# Crystals that contain arsenic: density of states near the Fermi level, bulk modulus, Young's modulus and volume per atom

Using PBEsol in VASP, density of states near the Fermi level, bulk modulus, Young's modulus and volume per atom were calculated for 7 crystals that contain arsenic, and the table gives the results.

```
crystal,structure,DOS within 0.2 eV of the Fermi level (states/eV per atom),bulk modulus (GPa),Young's modulus (GPa),volume per atom (Å³)
CaAuAs,half-Heusler,0.058,70,53,22.755
Al2BSb2As,P3m1,0.099,62,71,23.957
GdAs,rock salt,0.106,79,127,24.455
Ga2InBi2As,I-4m2,0.126,45,50,30.394
ScAs,rock salt,0.139,93,144,19.867
NbAs,WC type,0.201,175,267,17.276
Ni2BiAs,P-6m2,0.609,125,95,16.407
```

The bulk modulus and the Young's modulus tend to rise together: a crystal whose bulk modulus is higher usually has a higher Young's modulus. Compare CaAuAs with Al2BSb2As: CaAuAs has the higher bulk modulus, 70 GPa against 62 GPa, and still its Young's modulus (53 GPa) is lower than that of Al2BSb2As (71 GPa). The Young's modulus is highest for NbAs (267 GPa) and lowest for Ga2InBi2As (50 GPa).